Below are 10 crystals of the Cu3Au type that contain palladium with their Debye temperature, lattice parameter a and Young's modulus, as calculated in UPET 0.3.1 with PET-MAD-S 1.6.

```
crystal,elastic Debye temperature (K),a (Å),Young's modulus (GPa)
Cu3Pd,337.25,3.6704,144.4
ScPd3,335.62,3.9739,160.2
Pd3Sn,288.41,4.0045,142.6
LuPd3,271.52,4.0519,140.4
AgPd3,261.78,3.9598,118.3
LaPd3,259.90,4.1980,115.2
AuPd3,224.28,3.9704,105.7
Ag3Pd,222.77,4.0605,83.9
Cd3Pd,196.17,4.2090,65.1
Au3Pd,170.36,4.0880,80.0
```

There is a rough trend that the Debye temperature is higher where the Young's modulus is higher. The trend breaks for ScPd3 and Cu3Pd. ScPd3 has a Young's modulus of 160.2 GPa and Cu3Pd one of 144.4 GPa, yet the Debye temperature is 335.62 K for ScPd3 and 337.25 K for Cu3Pd, so lower for ScPd3. The highest Young's modulus in the table belongs to ScPd3 (160.2 GPa), the lowest Young's modulus to Cd3Pd (65.1 GPa).